# Results for crystals of space group C2/m that contain oxygen: band gaps

The table below lists the band gaps of 9 crystals of space group C2/m that contain oxygen, calculated with LDA in GPAW 26.7.0. Before these calculations, all structures had been relaxed with PBEsol. The mean atomic mass in the table is not a calculated result but follows directly from the chemical formula. These results say nothing about whether every crystal listed can actually be made. Some are known only as calculated structures.

| crystal | mean atomic mass (u) | band gap (eV) |
|---|---|---|
| TaPb2BiO6 | 90 | 1.58 |
| LaTaPb2O6 | 83 | 1.77 |
| Ba2TaBiO6 | 76 | 2.30 |
| Sr2TaBiO6 | 66 | 2.25 |
| Ba2LaNbO6 | 60 | 3.10 |
| Ca2TaBiO6 | 57 | 2.20 |
| Na2CaSnO4 | 34 | 2.02 |
| ZnAl4SnO8 | 30 | 0.32 |
| V2ZnO6 | 29 | 2.11 |

- No clear trend links the mean atomic mass to the band gap across this set.
- Of the crystals listed, Ba2LaNbO6 has the largest band gap (3.10 eV) and ZnAl4SnO8 the smallest (0.32 eV).
- The band gap increases at each step along Ca2TaBiO6 2.20 eV, Sr2TaBiO6 2.25 eV, Ba2TaBiO6 2.30 eV, in which a single element is replaced by the next one down its group.